The table below lists the band gap, electron affinity and ionisation energy of 16 films with (11-20) faces, as calculated with rSCAN in VASP 6.6.1. Relaxation of the crystal structures had been carried out beforehand with PBE.

<table>
<tr><th>crystal</th><th>crystal structure</th><th>film</th><th>band gap (eV)</th><th>electron affinity (eV)</th><th>ionisation energy (eV)</th></tr>
<tr><td>MgZnO2(11-20)</td><td>R-3m</td><td>9.1 Å</td><td>1.5</td><td>3.6</td><td>5.1</td></tr>
<tr><td>HgCdTe2(11-20)</td><td>R3m</td><td>9.4 Å</td><td>1.2</td><td>4.2</td><td>5.4</td></tr>
<tr><td>ZnBeO2(11-20)</td><td>P3m1</td><td>5.9 Å</td><td>3.0</td><td>3.4</td><td>6.5</td></tr>
<tr><td>Ge2SnTe2Se(11-20)</td><td>P3m1</td><td>8.5 Å</td><td>0.9</td><td>4.1</td><td>5.0</td></tr>
<tr><td>Al5As3P2(11-20)</td><td>R3m</td><td>6.0 Å</td><td>0.6</td><td>5.1</td><td>5.7</td></tr>
<tr><td>Mg5Se2S3(11-20)</td><td>R3m</td><td>6.2 Å</td><td>3.4</td><td>3.0</td><td>6.3</td></tr>
<tr><td>GaAlN2(11-20)</td><td>R3m</td><td>6.3 Å</td><td>2.3</td><td>3.7</td><td>6.0</td></tr>
<tr><td>Mg2GeSe3(11-20)</td><td>P-3m1</td><td>7.9 Å</td><td>1.5</td><td>3.6</td><td>5.1</td></tr>
<tr><td>Al2AsP(11-20)</td><td>R3m</td><td>9.9 Å</td><td>1.2</td><td>4.6</td><td>5.8</td></tr>
<tr><td>AlGaPN(11-20)</td><td>P3m1</td><td>10.6 Å</td><td>0.7</td><td>4.7</td><td>5.3</td></tr>
<tr><td>LiO(11-20)</td><td>P6_3/mmc</td><td>7.9 Å</td><td>2.4</td><td>2.5</td><td>4.9</td></tr>
<tr><td>Al3Ga2As5(11-20)</td><td>R3m</td><td>8.1 Å</td><td>1.4</td><td>4.1</td><td>5.5</td></tr>
<tr><td>BeSe(11-20)</td><td>wurtzite</td><td>7.3 Å</td><td>3.7</td><td>2.9</td><td>6.6</td></tr>
<tr><td>AlP(11-20)</td><td>wurtzite</td><td>11.7 Å</td><td>2.2</td><td>3.9</td><td>6.1</td></tr>
<tr><td>SiPbC2(11-20)</td><td>P3m1</td><td>3.4 Å</td><td>0.8</td><td>4.3</td><td>5.0</td></tr>
<tr><td>SrMg2N2(11-20)</td><td>P-3m1</td><td>5.5 Å</td><td>0.4</td><td>3.0</td><td>3.4</td></tr>
</table>

At the upper end of the electron affinity values stands Al5As3P2(11-20), with 5.1 eV. At the lower end stands LiO(11-20), with 2.5 eV. For most pairs of crystals in the table, the one with the larger band gap has the smaller electron affinity. One departure from this pattern concerns Al3Ga2As5(11-20) and SrMg2N2(11-20). The band gap of Al3Ga2As5(11-20) is larger (1.4 eV against 0.4 eV), while its electron affinity is larger (4.1 eV against 3.0 eV). Averaged over the 4 crystals that contain phosphorus, the electron affinity is 4.6 eV. For the others it is 3.5 eV.